# Calculated density of states near the Fermi level and formation energy of crystals of space group Cm that contain selenium

Calculations with rVV10 in the unnamed code gave the density of states near the Fermi level and formation energy of the 11 crystals of space group Cm that contain selenium in this table.

```
crystal	DOS within 0.2 eV of the Fermi level (states/eV per atom)	formation energy (eV/atom)
NbMoSe4	0.600	-0.690
TaMoSe4	0.601	-0.657
TaNbPdSe6	0.166	-0.636
WSnSe2S2	0.251	-0.393
WGeSe2S2	0.231	-0.364
PdWSe2S2	0.533	-0.331
ReSnSe2S2	0.485	-0.280
Sn2Pb2Te3Se3	0.459	-0.258
Fe2P2Se3S3	0.639	-0.190
Ge2Pb2Te3Se3	0.604	-0.151
Si2Pb2Te3Se3	0.296	-0.124
```

The density of states near the Fermi level gives no clear guide to the formation energy here. The 3 crystals that contain lead have a mean formation energy of -0.178 eV/atom, the others one of -0.443 eV/atom.

The highest formation energy belongs to Si2Pb2Te3Se3, at -0.124 eV/atom, and the lowest formation energy to NbMoSe4, at -0.690 eV/atom. Across Si2Pb2Te3Se3 -0.124 eV/atom, Ge2Pb2Te3Se3 -0.151 eV/atom, Sn2Pb2Te3Se3 -0.258 eV/atom, where one element moves down its group, the formation energy drops step by step.